Table of films that contain silicon with mean nearest-neighbour distance and surface energy

We calculated the mean nearest-neighbour distance and surface energy of 16 films that contain silicon. The method was MACE-MPA-0. The calculations ran in MACE.

<table>
<tr><th>crystal</th><th>crystal structure</th><th>film</th><th>mean nearest-neighbour distance (Å)</th><th>surface energy (J/m²)</th></tr>
<tr><td>SiGeO4(100)</td><td>P2_1</td><td>4.4 Å</td><td>1.66</td><td>0.462</td></tr>
<tr><td>TiSiO4(100)</td><td>C2/m</td><td>8.9 Å</td><td>1.79</td><td>0.832</td></tr>
<tr><td>MoSiC2(11-20)</td><td>R3m</td><td>6.2 Å</td><td>1.88</td><td>1.985</td></tr>
<tr><td>WSiC2(010)</td><td>Pmn2_1</td><td>13.3 Å</td><td>1.89</td><td>3.086</td></tr>
<tr><td>Ni2SiGe(010)</td><td>Pmn2_1</td><td>16.0 Å</td><td>2.33</td><td>1.489</td></tr>
<tr><td>CrCo2Si(110)</td><td>Heusler</td><td>7.9 Å</td><td>2.37</td><td>1.956</td></tr>
<tr><td>MnAlNiSi(110)</td><td>F-43m</td><td>6.0 Å</td><td>2.43</td><td>1.242</td></tr>
<tr><td>Mn2NiSi(100)</td><td>I-4m2</td><td>5.4 Å</td><td>2.44</td><td>2.130</td></tr>
<tr><td>TiSi(010)</td><td>Pnma</td><td>9.1 Å</td><td>2.45</td><td>1.955</td></tr>
<tr><td>ScVSi4(110)</td><td>F222</td><td>6.3 Å</td><td>2.47</td><td>1.735</td></tr>
<tr><td>Pd2SiGe(001)</td><td>P2_1/m</td><td>12.6 Å</td><td>2.47</td><td>1.048</td></tr>
<tr><td>HfTiSiGe(010)</td><td>Pm</td><td>9.2 Å</td><td>2.55</td><td>1.659</td></tr>
<tr><td>NbWSi3Ge(010)</td><td>Amm2</td><td>6.9 Å</td><td>2.59</td><td>1.629</td></tr>
<tr><td>TaWSi4(010)</td><td>Cmmm</td><td>11.9 Å</td><td>2.59</td><td>2.030</td></tr>
<tr><td>NbSi2(100)</td><td>I4/mmm</td><td>8.2 Å</td><td>2.60</td><td>2.054</td></tr>
<tr><td>BaAl2Si2(010)</td><td>Pnma</td><td>8.5 Å</td><td>2.65</td><td>0.768</td></tr>
</table>

For these crystals, knowing the surface energy does not help to guess the mean nearest-neighbour distance. No crystal in the table has a mean nearest-neighbour distance above that of BaAl2Si2(010), which is 2.65 Å. No crystal has one below that of SiGeO4(100), which is 1.66 Å. A similar surface energy does not mean a similar mean nearest-neighbour distance. MoSiC2(11-20) and CrCo2Si(110) show this. Their surface energies are 1.985 J/m² and 1.956 J/m², their mean nearest-neighbour distances 1.88 Å and 2.37 Å.